**Calculated band gaps for crystals of three elements**

Values of band gaps for 10 crystals of three elements are given below. They were computed with VASP 6.6.1 using TPSS. Crystal structures were relaxed with r2SCAN before these calculations. The column for mean atomic mass is computed from the formula alone.

```
crystal   structure  band gap (eV)  mean atomic mass (u)
SrPd2As2     I4/mmm          0.000                  90.1
TaNbC2         P3m1          0.000                  74.5
TaAsO        P2_1/c          0.000                  90.6
Ta4BC          I422          0.000                 124.4
K4ZnP2       C222_1          1.364                  40.5
Zn3SeS2        P3m1          1.752                  56.5
ZrHfO4       P4/mmm          3.486                  55.6
LuYO3          C2/m          4.079                  62.4
ZrHfO4       I4_1/a          4.429                  55.6
Si3GeO8          P3          5.130                  23.7
```

Crystals with a larger band gap tend to have a lower mean atomic mass. The tendency does not hold for LuYO3 compared with K4ZnP2. Although LuYO3 has the larger band gap (4.079 eV, against 1.364 eV for K4ZnP2), its mean atomic mass of 62.4 u is higher than the 40.5 u of K4ZnP2. Crystals that contain tantalum (3 entries) have a mean band gap of 0.000 eV, the others one of 2.891 eV.